The table lists the calculated effective electron mass and effective hole mass of 14 crystals of three elements, obtained with r2SCAN+D3(BJ) in VASP 6.6.1. Structural relaxation preceded the calculations and was done with PBE+D3(BJ). Mean atomic masses derive from the formulas, not from the calculations.

| crystal | structure | mean atomic mass (u) | electron mass (mₑ) | hole mass (mₑ) |
|---|---|---|---|---|
| In2TeSe | R3m | 109.05 | 0.1 | 0.120 |
| GaInSe2 | R3m | 85.62 | 0.1 | 0.200 |
| GaIn3Se4 | Pm | 91.26 | 0.1 | 0.202 |
| Bi4Te3Se3 | P2/m | 145.56 | 0.1 | 0.102 |
| Zn2AsI | R3m | 83.15 | 0.1 | 0.182 |
| GaInS2 | R3m | 62.17 | 0.2 | 0.356 |
| Ga3P3H2 | R3m | 38.01 | 0.2 | 0.333 |
| In2SeS | P-1 | 85.17 | 0.3 | 0.338 |
| ZnPS3 | C2/m | 38.51 | 0.3 | 0.640 |
| Sn4SeS7 | P3m1 | 64.85 | 0.4 | 0.574 |
| Sb8Se5S7 | Pm | 79.67 | 0.4 | 0.673 |
| Sb4Se5S | Pmn2_1 | 91.40 | 0.4 | 0.867 |
| B2PN | Pmm2 | 16.65 | 0.5 | 0.473 |
| Hg3TeS2 | C2 | 132.25 | 0.5 | 0.850 |

Bi4Te3Se3 has the smallest effective hole mass (0.102 mₑ), and Sb4Se5S the largest (0.867 mₑ). A larger effective hole mass tends to go with a larger effective electron mass.

The tendency does not hold for Sb8Se5S7 and B2PN: the effective hole mass of Sb8Se5S7 is larger (0.673 mₑ against 0.473 mₑ), while its effective electron mass is smaller (0.4 mₑ against 0.5 mₑ). The 7 crystals that contain sulfur have a mean effective hole mass of 0.614 mₑ, the others one of 0.230 mₑ.